Longitudinal speed of sound, Poisson's ratio, elastic constant C11 and transverse speed of sound for a set of crystals of two elements

The table below lists the calculated longitudinal speed of sound, Poisson's ratio, elastic constant C11 and transverse speed of sound of 6 crystals of two elements. All values were obtained with PBEsol+D3(BJ) in Quantum ESPRESSO.

| crystal | structure | longitudinal speed of sound (km/s) | Poisson's ratio | C11 (GPa) | transverse speed of sound (km/s) |
|---|---|---|---|---|---|
| BN | zinc blende | 16.10 | 0.12 | 803.06 | 10.6 |
| AgI | rock salt | 3.19 | 0.37 | 96.26 | 1.5 |
| GaN | zinc blende | 7.38 | 0.27 | 277.10 | 4.1 |
| AgBr | rock salt | 3.27 | 0.41 | 99.09 | 1.3 |
| AlN | zinc blende | 10.56 | 0.26 | 292.83 | 6.0 |
| InN | zinc blende | 5.49 | 0.34 | 180.10 | 2.7 |

The elastic constant C11 ranges from 96.26 GPa for AgI to 803.06 GPa for BN. The ranking by elastic constant C11 and the ranking by longitudinal speed of sound are identical for every crystal in the table. Each step down the group in the series BN 803.06 GPa, AlN 292.83 GPa, GaN 277.10 GPa, InN 180.10 GPa brings a lower value of the elastic constant C11.